The table below covers 9 crystals that contain aluminium. For each one it gives the formation energy, density of states near the Fermi level and density as I computed them with PBEsol in CP2K 2026.2.

| crystal | formation energy (eV/atom) | DOS within 0.2 eV of the Fermi level (states/eV per atom) | density (g/cm³) |
|---|---|---|---|
| Al5CuPt (Cm) | -0.341 | 0.34 | 6.1 |
| AlAg (P4/mmm) | -0.032 | 0.37 | 6.7 |
| TaNbAl2 (I4/mmm) | -0.239 | 0.41 | 8.2 |
| AlPt (CsCl type) | -0.937 | 0.34 | 12.8 |
| MnAl2ReSn2 (P-4m2) | 0.039 | 0.33 | 8.0 |
| AlGaO3 (cubic perovskite) | -1.588 | 0.44 | 5.0 |
| Al3Ni4Pt (Im-3m) | -0.562 | 0.53 | 8.7 |
| SrAlSi (P-6m2) | -0.398 | 0.38 | 3.2 |
| TiAlCo4 (F-43m) | -0.299 | 1.11 | 7.5 |

For these entries the density of states near the Fermi level and the density look unrelated, at least without a clear trend one way or the other. Averaged over the 3 crystals that contain platinum, the density is 9.2 g/cm³. For the rest it is 6.4 g/cm³.